## Table of formation energy, volume per atom and Fermi velocity for crystals that contain antimony

Calculations with PBE, carried out in VASP, gave the formation energy, volume per atom and Fermi velocity of 6 crystals that contain antimony shown in the table.

| crystal | structure | formation energy (eV/atom) | volume per atom (Å³) | mean Fermi velocity (×10⁵ m/s) |
|---|---|---|---|---|
| In2SbN | R-3m | 0.3289 | 20.815 | 6.90 |
| MnAuSb | half-Heusler | 0.0375 | 22.314 | 4.46 |
| Ir2Sb | antifluorite | 0.1610 | 18.629 | 9.54 |
| MgSiSb2 | R3m | 0.0841 | 31.699 | 3.44 |
| InNi2Sb | P-6m2 | -0.1992 | 17.629 | 6.04 |
| TiCdSb2 | P3m1 | 0.0391 | 28.587 | 2.10 |

The Fermi velocity tended to be lower where the volume per atom was larger, with some exceptions. The trend was broken by In2SbN and InNi2Sb: although the volume per atom was larger for In2SbN (20.815 Å³) than for InNi2Sb (17.629 Å³), the Fermi velocity of In2SbN was higher, at 6.90 ×10⁵ m/s against 6.04 ×10⁵ m/s. The volume per atom ranged from 17.629 Å³ for InNi2Sb to 31.699 Å³ for MgSiSb2.